Surface energy and band gap of films that contain oxygen

r2SCAN+D3(BJ) calculations in the unnamed code supplied the surface energy and band gap of the 12 films that contain oxygen in the following table.

\begin{tabular}{lrrrr}
\hline
crystal & crystal structure & film & surface energy (J/m²) & band gap (eV) \\
\hline
Zr3O2(10-11) & R-3c & 11.5 Å & 2.1 & 0.0 \\
GeO2(10-11) & P3\_121 & 13.8 Å & 1.6 & 1.1 \\
Ag2SeO4(001) & Fddd & 6.3 Å & 0.5 & 1.6 \\
ZrSO(100) & P4/nmm & 14.4 Å & 1.3 & 1.6 \\
ZnAlInO4(11-20) & R3m & 6.6 Å & 1.5 & 2.4 \\
ZnGeO3(10-11) & R-3 & 8.2 Å & 1.8 & 2.4 \\
ZrTiO4(100) & I-4m2 & 9.7 Å & 1.1 & 2.8 \\
Sr2HfSnO6(100) & I4/m & 8.5 Å & 1.6 & 3.1 \\
Mg2V2O7(110) & C2/m & 10.1 Å & 0.8 & 3.2 \\
LiTaO3(11-20) & R3c & 7.7 Å & 1.8 & 3.6 \\
LaScO3(100) & Pnma & 8.6 Å & 1.5 & 4.1 \\
HfO2(110) & P2\_1/c & 7.2 Å & 1.8 & 4.5 \\
\hline
\end{tabular}

The surface energy and the band gap show no evident connection here. Dividing the table by whether the crystals contain zirconium gives a mean band gap of 1.5 eV for the 3 that do and 2.9 eV for those that do not.